### Crystals of space group P3m1: minimum optical phonon frequency, bulk modulus and elastic constant C11

The table below lists the minimum optical phonon frequency, bulk modulus and elastic constant C11 of 9 crystals of space group P3m1, calculated at the MACE-MPA-0 level with MACE.

```
crystal	min. optical phonon at Γ (cm⁻¹)	bulk modulus (GPa)	C11 (GPa)
CoRh7Ru6	34.14	304.3	569
ScAlInN3	120.34	205.0	376
Y3Sc2AlN6	78.51	186.7	345
Co5Pd3SiGe3	49.18	159.8	249
Co5CuAg6	18.70	114.5	195
Ta4SnPbC4	25.16	119.9	166
Zn3HgO4	22.23	107.8	144
AlGa2SbAs2N2	30.98	60.9	88
BeCd5Se3S3	21.65	49.1	71
```

There is a general tendency for the bulk modulus to be higher where the minimum optical phonon frequency is higher. Y3Sc2AlN6 and CoRh7Ru6 are an exception: the minimum optical phonon frequency of Y3Sc2AlN6 is higher (78.51 cm⁻¹ against 34.14 cm⁻¹), but its bulk modulus of 186.7 GPa is lower than that of CoRh7Ru6 (304.3 GPa).

The 3 crystals that contain aluminium have a mean minimum optical phonon frequency of 76.61 cm⁻¹, against 28.51 cm⁻¹ for the remainder. For minimum optical phonon frequency, the extremes are ScAlInN3 at 120.34 cm⁻¹ and Co5CuAg6 at 18.70 cm⁻¹, the former being the highest and the latter the lowest in the table.